Volume per atom, band gap and formation energy calculated for crystals that contain oxygen

Using VASP with PBE, we calculated the volume per atom, band gap and formation energy of 9 crystals that contain oxygen. The table summarizes the values. The mean atomic mass in the table is not a result of the calculations. It follows directly from the formula.

| crystal | volume per atom (Å³) | band gap (eV) | mean atomic mass (u) | formation energy (eV/atom) |
|---|---|---|---|---|
| Cd2HgO3 (Cm) | 17.60 | 0.0 | 79 | -0.735 |
| ZrTi2Pb3O9 (Pmm2) | 14.36 | 2.2 | 64 | -2.386 |
| ZnIn4HgO8 (F-43m) | 14.11 | 0.5 | 61 | -1.344 |
| CaLaSn2O6 (R32) | 14.28 | 0.0 | 51 | -2.256 |
| WTeO6 (P4/mmm) | 14.01 | 0.0 | 51 | -1.403 |
| MgZn3Cu2O6 (R3) | 12.23 | 0.0 | 37 | -1.264 |
| GeO2 (I-4m2) | 17.75 | 3.5 | 35 | -1.611 |
| Ti3Si3S2O2 (C2) | 14.70 | 0.0 | 32 | -1.041 |
| YHO2 (Pnma) | 12.24 | 4.8 | 30 | -2.662 |

Of the crystals in the table, Cd2HgO3 has the highest formation energy, at -0.735 eV/atom, and YHO2 has the lowest, at -2.662 eV/atom. In most cases, a higher formation energy goes together with a smaller band gap. One exception: ZnIn4HgO8 has a higher formation energy than CaLaSn2O6 (-1.344 eV/atom against -2.256 eV/atom), while the band gap of ZnIn4HgO8 is larger (0.5 eV against 0.0 eV).